Crystals of space group P4mm, minimum direct gap and formation energy

Calculated minimum direct gap and formation energy of 11 crystals of space group P4mm are given below. Method: r2SCAN. Program: VASP 6.6.1.

\begin{tabular}{lrr}
\hline
crystal & minimum direct gap (eV) & formation energy (eV/atom) \\
\hline
YCd2PC & 0.655 & -0.109 \\
Cs2Mg2SbP & 1.368 & -0.729 \\
Y3GaIn2N6 & 1.008 & -0.971 \\
YScGa2N4 & 0.926 & -1.067 \\
WSO6 & 1.714 & -1.397 \\
LaAg2SbSe2O2 & 0.561 & -1.422 \\
LaYCu2Te2O2 & 1.675 & -2.077 \\
BaNbNO2 & 2.050 & -2.577 \\
SrTaNO2 & 1.785 & -2.664 \\
CsNbO3 & 2.992 & -2.729 \\
Ba2HfTiO6 & 2.958 & -3.602 \\
\hline
\end{tabular}

Of the crystals listed, CsNbO3 has the largest minimum direct gap and LaAg2SbSe2O2 the smallest. As a tendency, minimum direct gap is smaller in crystals whose formation energy is higher. Against the tendency: formation energy −0.729 eV/atom for Cs2Mg2SbP and −1.422 eV/atom for LaAg2SbSe2O2, minimum direct gap 1.368 eV and 0.561 eV. The minimum direct gap of Cs2Mg2SbP is thus larger despite its higher formation energy.